Density of states near the Fermi level and work function of films with (11-20) faces, calculated values

For this sheet I ran rev-vdW-DF2 calculations in VASP on 12 films with (11-20) faces. The table gives the resulting density of states near the Fermi level and work function. Before these calculations, I relaxed the crystal structures with PBEsol.

| crystal | crystal structure | film | DOS within 0.2 eV of the Fermi level (states/eV per atom) | work function (eV) |
|---|---|---|---|---|
| W2Mo5B14(11-20) | – | 11 Å, W at the surface | 0.5 | 5.47 |
| Zr3Hf2B10(11-20) | – | 8 Å, Hf at the surface | 0.5 | 4.56 |
| Li2Mg4CoAu(11-20) | R-3m | 11.3 Å | 0.6 | 3.99 |
| Y(11-20) | hcp | 5.4 Å | 2.1 | 3.07 |
| NbN(11-20) | WC type | 5.9 Å | 0.6 | 4.29 |
| CoNiSi4(11-20) | R-3m | 9.4 Å | 0.4 | 5.16 |
| Cr2Mo5B14(11-20) | – | 11 Å, Cr at the surface | 0.5 | 5.74 |
| Co2NiSi6(11-20) | P-3m1 | 7.5 Å | 0.5 | 5.19 |
| TiTaC2(11-20) | R-3m | 9.3 Å | 0.4 | 4.29 |
| FeCo2(11-20) | P-6m2 | 7.3 Å | 1.0 | 4.50 |
| MoP(11-20) | WC type | 9.6 Å | 0.9 | 4.79 |
| Sc2Zr3B10(11-20) | – | 8 Å, Sc at the surface | 0.4 | 3.96 |

Knowing the work function of a crystal in this table tells me little about its density of states near the Fermi level. Among these crystals, the work function of Cr2Mo5B14(11-20) is largest, at 5.74 eV, while that of Y(11-20) is smallest, at 3.07 eV.